**Data brief on crystals of space group P3m1 that contain nitrogen: density of states near the Fermi level and formation energy**

The table holds calculated density of states near the Fermi level and formation energy for 8 crystals of space group P3m1 that contain nitrogen. All runs used PBEsol in Quantum ESPRESSO 7.5.

| crystal | DOS within 0.2 eV of the Fermi level (states/eV per atom) | formation energy (eV/atom) |
|---|---|---|
| HfCrN2 | 0.5 | -0.96 |
| B4SbN3 | 0.1 | -0.29 |
| Nb2WCN2 | 0.2 | -0.92 |
| Al3InAsN3 | 0.1 | -0.60 |
| TaCr3CN3 | 0.4 | -0.60 |
| Ti3VAl2N2 | 0.5 | -1.21 |
| In2AsN | 0.2 | 0.12 |
| Ga3AsPN | 0.1 | -0.18 |

On the whole, a higher density of states near the Fermi level mostly comes with a lower formation energy here. I note an exception in In2AsN and Al3InAsN3. The density of states near the Fermi level is 0.2 states/eV per atom for In2AsN and 0.1 states/eV per atom for Al3InAsN3, and the formation energy is 0.12 eV/atom and -0.60 eV/atom, so the formation energy of In2AsN is higher. For the 3 entries that contain arsenic, the mean formation energy comes to -0.22 eV/atom. For the others it is -0.80 eV/atom.